# Electron affinity and minimum direct gap of films with (001) faces

Calculated with PBEsol in SIESTA 5.4.2, the electron affinity and minimum direct gap of 14 films with (001) faces are listed here. The crystal structures were relaxed beforehand with PBE.

| crystal | crystal structure | film | electron affinity (eV) | minimum direct gap (eV) |
|---|---|---|---|---|
| HfGeO4(001) | I4_1/a | 10.6 Å | 3.94 | 3.7 |
| CaMgH4(001) | P2_1/m | 12.0 Å | 2.12 | 3.4 |
| LuNbO4(001) | P2_1 | 10.7 Å | 0.92 | 2.9 |
| MgWO4(001) | P2/c | 7.5 Å | 4.00 | 2.8 |
| ZnWO4(001) | P2/c | 7.5 Å | 4.70 | 2.8 |
| ZrHfO4(001) | P2_1 | 5.3 Å | 1.00 | 2.8 |
| SiGeO4(001) | P2_1/c | 9.4 Å | 4.56 | 2.5 |
| Al2Ga2SiO8(001) | C2/m | 15.0 Å | 5.13 | 1.6 |
| Ge(001) | P4_32_12 | 7.2 Å, H-capped | 3.60 | 1.5 |
| SrPbS2(001) | – | 12 Å, Pb at the surface | 3.32 | 1.4 |
| In2MoO6(001) | P4_2/mnm | 9.6 Å | 3.47 | 1.3 |
| NaSb(001) | P2_1/c | 11.2 Å | 2.46 | 0.9 |
| TiSi2O6(001) | C2/c | 5.0 Å | 6.66 | 0.6 |
| SrLaI4(001) | C2/c | 6.2 Å | 2.51 | 0.5 |

Of all entries, HfGeO4(001) has the largest minimum direct gap (3.7 eV) and SrLaI4(001) the smallest (0.5 eV). In these data, minimum direct gap does not follow electron affinity in any clear way.